Listed here are 9 crystals that contain antimony together with their longitudinal speed of sound, density, Poisson's ratio and estimated Vickers hardness, which were computed with r2SCAN using VASP.

| crystal | structure | longitudinal speed of sound (km/s) | density (g/cm³) | Poisson's ratio | estimated Vickers hardness (GPa) |
|---|---|---|---|---|---|
| Al3GaSbAs2P | Pm | 5.72 | 3.964 | 0.249 | 6.56 |
| Al2SbAs | P3m1 | 5.31 | 3.985 | 0.258 | 5.54 |
| AlGaSbAs | Pm | 4.92 | 4.686 | 0.244 | 5.79 |
| AlSb | wurtzite | 4.85 | 4.180 | 0.261 | 4.79 |
| Al2GaSb3 | I-4m2 | 4.64 | 4.611 | 0.250 | 5.01 |
| Ga3Sb2As | Imm2 | 4.48 | 5.460 | 0.238 | 5.69 |
| AlGa3Sb4 | Cm | 4.39 | 5.168 | 0.240 | 5.13 |
| In3SbP2 | P3m1 | 4.30 | 5.085 | 0.284 | 4.29 |
| GaIn3Sb4 | Amm2 | 3.72 | 5.560 | 0.276 | 3.60 |

Of all the crystals in the table, In3SbP2 shows the highest Poisson's ratio (0.284) and Ga3Sb2As the lowest (0.238). The Poisson's ratio and the estimated Vickers hardness tend to move in opposite directions: where the Poisson's ratio is higher, the estimated Vickers hardness is mostly lower. Al3GaSbAs2P and Ga3Sb2As go against this: Al3GaSbAs2P has the higher Poisson's ratio of the two (0.249 against 0.238), yet its estimated Vickers hardness is higher (6.56 GPa against 5.69 GPa). Averaged over the 6 entries that contain gallium, the Poisson's ratio is 0.249, compared with 0.268 for the rest. Similar Poisson's ratios, 0.249 for Al3GaSbAs2P and 0.250 for Al2GaSb3, go here with distinctly different estimated Vickers hardnesses, 6.56 GPa and 5.01 GPa.